The following table gathers the maximum atomic spin moment and gap between filled and empty levels of 11 point defects in crystals that contain magnesium. All values come from calculations with HSE06, carried out in the unnamed plane-wave code. Before these calculations were made, the crystal structures had been relaxed with a different method, PBEsol.

| crystal | crystal structure | defect | max. spin moment of an atom (μB) | gap between filled and empty levels (eV) |
|---|---|---|---|---|
| MgZnSi2O6 | R3 | V-doped, cell of 40 atoms | 0.8 | 3.3 |
| MgCoGeO4 | Imma | Sn-doped, cell of 28 atoms | 2.5 | 3.1 |
| MgV2O6 | C2/m | P-doped, cell of 54 atoms | 0.7 | 2.0 |
| Mg3Zn2HgO6 | C2 | N-doped, cell of 36 atoms | 0.5 | 1.8 |
| MgO | rock salt | 12.5% Au | 0.5 | 1.7 |
| MgZn7O8 | Amm2 | 4.17% N | 0.5 | 1.1 |
| MgZnSi2N4 | Pc | Mg vacancy, cell of 31 atoms | 0.5 | 0.2 |
| MgPbO3 | R3c | 25% Ag | 0.5 | 0.0 |
| Mg2SiO4 | P-3m1 | 12.5% Na | 0.2 | 0.0 |
| Mg2GeSnO6 | R3 | Sn vacancy, cell of 39 atoms | 0.6 | 0.0 |
| MgTaNbO6 | P-42_1m | Ta-on-Mg antisite, cell of 36 atoms | 0.5 | 0.0 |

In most cases, a crystal with a larger maximum atomic spin moment also has a larger gap between filled and empty levels, though this should be read as a tendency rather than a strict rule. The tendency does not hold for the Sn vacancy in Mg2GeSnO6 and N-doped Mg3Zn2HgO6. With a larger maximum atomic spin moment (0.6 μB against 0.5 μB), the Sn vacancy in Mg2GeSnO6 still has a smaller gap between filled and empty levels (0.0 eV against 1.8 eV).